The table gives calculated formation energy, mean nearest-neighbour distance and density for 13 crystals that contain antimony. The calculations were done in VASP at the PBEsol level. The mean atomic mass column is simply worked out from each formula.

| crystal | structure | formation energy (eV/atom) | mean atomic mass (u) | mean nearest-neighbour distance (Å) | density (g/cm³) |
|---|---|---|---|---|---|
| Ag3Au3Sb2 | R3m | 0.1053 | 144.75 | 2.88 | 12.67 |
| Ga2In2BiSbP2 | P3m1 | 0.0138 | 95.22 | 2.57 | 5.74 |
| GaIn5Sb6 | P-4m2 | -0.0655 | 114.53 | 2.79 | 5.65 |
| Al3GaIn3Sb7 | R3m | -0.0758 | 96.25 | 2.71 | 5.08 |
| AlGa2Sb3 | P3m1 | -0.1133 | 88.62 | 2.65 | 5.11 |
| GaIn3Sb2As2 | Pmm2 | -0.1188 | 100.94 | 2.62 | 5.62 |
| Sn2Sb2Te5 | Cm | -0.1524 | 124.33 | 2.97 | 6.39 |
| Al2Ga6SbAs7 | P3m1 | -0.2903 | 69.91 | 2.47 | 4.94 |
| FeSbS | P2_1/c | -0.5063 | 69.89 | 2.29 | 7.26 |
| BaCd2Sb2 | P-3m1 | -0.5284 | 121.13 | 3.00 | 6.37 |
| Y2Sc2AlInSb6 | P2/m | -0.5781 | 95.01 | 2.95 | 5.97 |
| GeSb2O6 | R3 | -1.3064 | 45.79 | 1.98 | 5.65 |
| LiAgSb2O6 | R32 | -1.3551 | 45.43 | 2.03 | 6.64 |

The density and the mean atomic mass do not seem to be connected in any clear way here. For the 6 crystals in the table that contain gallium, the mean density comes to 5.36 g/cm³. For all the others it is 7.28 g/cm³. Ag3Au3Sb2 comes out with the highest density in the table, 12.67 g/cm³, while Al2Ga6SbAs7 has the lowest, 4.94 g/cm³. GaIn3Sb2As2 and GeSb2O6 have nearly the same density (5.62 g/cm³ and 5.65 g/cm³), but their mean atomic masses are clearly different (100.94 u and 45.79 u).